Calculations with WC in GPAW gave the volume per atom and minimum direct gap shown here for 10 crystals of three elements. The mean atomic mass is not a calculated result. It follows from the chemical formula.

| crystal | volume per atom (Å³) | mean atomic mass (u) | minimum direct gap (eV) |
|---|---|---|---|
| Si5PbN8 (F-43m) | 9.38 | 33 | 2.419 |
| ScPO4 (Cmmm) | 9.56 | 23 | 1.215 |
| B3SbAs2 (Imm2) | 14.92 | 51 | 1.325 |
| AlBP2 (P3m1) | 15.82 | 25 | 1.214 |
| AlGaS3 (R32) | 17.67 | 39 | 1.626 |
| ZnAl2S4 (spinel) | 17.76 | 35 | 2.393 |
| Bi2SeO2 (I4/mmm) | 18.23 | 106 | 1.445 |
| Li3ICl2 (I4/mmm) | 20.11 | 36 | 4.794 |
| Ga6AsP5 (P3m1) | 20.97 | 54 | 0.949 |
| SrAg2S2 (P-3m1) | 21.38 | 73 | 0.695 |

A larger volume per atom mostly goes with a higher mean atomic mass in this set. Against the trend, ZnAl2S4, although its volume per atom (17.76 Å³) is larger than that of B3SbAs2 (14.92 Å³), has a mean atomic mass of 35 u, which is lower than the 51 u of B3SbAs2. Of all entries, SrAg2S2 has the largest volume per atom, 21.38 Å³, and Si5PbN8 the smallest volume per atom, 9.38 Å³.